I ran MACE-MPA-0 calculations in MACE for 8 crystals of space group Fdd2. The table gives their formation energy, volume per atom and density.

```
crystal,formation energy (eV/atom),volume per atom (Å³),density (g/cm³)
P2O5,-2.14,13.764,2.4
TiSiGe,-0.46,15.021,5.5
TiGaSb,-0.34,18.053,7.3
MoSiGe,-0.26,14.370,7.6
CoAg,0.43,14.618,9.5
Au2O3,-0.18,14.144,10.4
WMo3N4,-0.34,9.933,11.0
WSiGe,-0.07,14.197,11.1
```

Crystals with a higher density mostly have a higher formation energy as well. It is a tendency, not a strict rule. Against this, WMo3N4 has a higher density than CoAg (11.0 g/cm³ against 9.5 g/cm³). Its formation energy, −0.34 eV/atom, is lower than that of CoAg, 0.43 eV/atom. The density of WSiGe is the highest here, 11.1 g/cm³. The density of P2O5 is the lowest, 2.4 g/cm³.